### Results for point defects in crystals that contain sulfur: distance to the site's neighbours and change in volume per atom

The following table holds results for 10 point defects in crystals that contain sulfur, namely their distance to the site's neighbours and change in volume per atom. These were computed with PET-OMat-S in UPET 0.3.1.

| crystal | crystal structure | defect | mean distance to neighbours (Å) | change in volume (%) |
|---|---|---|---|---|
| BaNiS2 | P4/nmm | 25% Al | 2.37 | 2.851 |
| AlAgS2 | I-42d | Cd-doped, cell of 32 atoms | 2.53 | 2.056 |
| PbS2 | Ibam | Al-doped, +1% biaxial strain in the (100) plane, cell of 24 atoms | 2.83 | 1.682 |
| ZnS | P6_3mc | 5.56% Br | 2.69 | 1.654 |
| AlAgSeS | R3m | Sb-doped, +3% biaxial strain in the (0001) plane, cell of 28 atoms | 2.72 | 1.182 |
| Mg2ZnSe2S | Cmc2_1 | Te-doped, cell of 48 atoms | 2.73 | 1.006 |
| In2FeS4 | spinel | Se-doped, cell of 28 atoms | 2.45 | 0.945 |
| GeSeS | Cc | 12.5% Ga | 2.37 | -0.335 |
| CdNiS2 | P3m1 | 11.1% Ga | 2.32 | -1.265 |
| NaNbS2 | P6_3/mmc | Mg-doped, cell of 32 atoms | 2.69 | -1.496 |

The largest change in volume per atom in the table belongs to BaNiS2 with 25% Al (2.851 %), and the smallest to Mg-doped NaNbS2 (-1.496 %). In this table, the change in volume per atom and the distance to the site's neighbours show no clear relation to each other.